For 16 crystals that contain antimony, the minimum direct gaps were calculated with r2SCAN+rVV10 using VASP 6.6.1. The results are collected in the following table. All calculations used structures that had previously been relaxed with rev-vdW-DF2. The column for mean atomic mass requires no calculation, since it is determined by the chemical formula.

| crystal | structure | minimum direct gap (eV) | mean atomic mass (u) |
|---|---|---|---|
| B2SbN3 | C2/m | 0.75 | 30.9 |
| BSbN2 | Amm2 | 1.90 | 40.1 |
| GaGe2SbS5 | P3m1 | 0.64 | 55.2 |
| Ge2SbAsS5 | P3m1 | 0.57 | 55.8 |
| Sb2O3 | P2_1/c | 2.72 | 58.3 |
| GeSb2S4 | R3m | 0.22 | 63.5 |
| AlB5Sb6 | Pm | 0.33 | 67.6 |
| Ge2BiSbS5 | P3m1 | 0.65 | 70.7 |
| Ge2SbS2I3 | Cmcm | 0.96 | 89.0 |
| Sb2TeSe2 | R-3m | 0.35 | 105.8 |
| Ge2Sb4Te5Se3 | Cm | 0.51 | 107.7 |
| Ge2SbAsTe5 | P3m1 | 0.16 | 108.9 |
| SnBiSbSe4 | R3m | 0.26 | 109.3 |
| GeSb2Te3Se | Cm | 0.25 | 111.1 |
| PbSb2Te4 | R-3m | 0.33 | 137.3 |
| GeBi2Sb2I2 | R-3m | 0.21 | 141.1 |

- Crystals with a larger minimum direct gap tend to have a lower mean atomic mass, although the relation is not strict.
- A counterexample is provided by Ge2Sb4Te5Se3 and GeSb2S4. The former has the larger minimum direct gap, 0.51 eV as opposed to 0.22 eV, but the higher mean atomic mass, 107.7 u as opposed to 63.5 u.
- The comparison between Ge2SbS2I3 and Ge2SbAsS5 yields an additional exception, since Ge2SbS2I3 combines the larger minimum direct gap (0.96 eV versus 0.57 eV) with a mean atomic mass that is higher than that of Ge2SbAsS5 (89.0 u versus 55.8 u).